Calculated electron affinity, mean nearest-neighbour distance, minimum direct gap and surface energy for films with (110) faces

The table below contains 11 films with (110) faces. For each of them it gives the electron affinity, mean nearest-neighbour distance, minimum direct gap and surface energy, which were calculated with PBEsol+D3 using SIESTA.

| crystal | crystal structure | film | electron affinity (eV) | mean nearest-neighbour distance (Å) | minimum direct gap (eV) | surface energy (J/m²) |
|---|---|---|---|---|---|---|
| AlAs(110) | zinc blende | 4.1 Å | 3.68 | 2.417 | 2.12 | 0.843 |
| RbI(110) | CsCl type | 12.3 Å | 1.43 | 3.748 | 3.34 | 0.275 |
| Sn2IF3(110) | Cmcm | 8.1 Å | 2.70 | 2.368 | 2.82 | 0.333 |
| ZnO(110) | zinc blende | 9.7 Å | 4.52 | 1.924 | 1.37 | 1.597 |
| ZnS(110) | zinc blende | 5.8 Å | 3.52 | 2.286 | 2.77 | 0.878 |
| CdTe(110) | zinc blende | 9.2 Å | 3.72 | 2.768 | 1.62 | 0.407 |
| ZnF2(110) | rutile | 10.2 Å | 4.57 | 1.982 | 3.39 | 0.854 |
| GaCuSe2(110) | I-42d | 4.0 Å | 3.53 | 2.370 | 2.00 | 0.630 |
| Zn2CdO3(110) | Cmc2_1 | 10.1 Å | 4.87 | 1.969 | 0.92 | 1.434 |
| RbCl(110) | CsCl type | 13.7 Å | 0.42 | 3.332 | 4.70 | 0.395 |
| In2Ge2O7(110) | C2/m | 16.0 Å | 5.89 | 1.847 | 1.57 | 1.187 |

There is a tendency, with some exceptions, for the mean nearest-neighbour distance to be smaller in crystals where the surface energy is higher. Not every pair follows the trend. AlAs(110), whose surface energy is higher than that of Sn2IF3(110) (0.843 J/m² versus 0.333 J/m²), has a mean nearest-neighbour distance of 2.417 Å, which is larger than the 2.368 Å found for Sn2IF3(110). The surface energy ranges from 0.275 J/m² for RbI(110) to 1.597 J/m² for ZnO(110). The 3 crystals that contain oxygen have a mean surface energy of 1.406 J/m², and the others one of 0.577 J/m².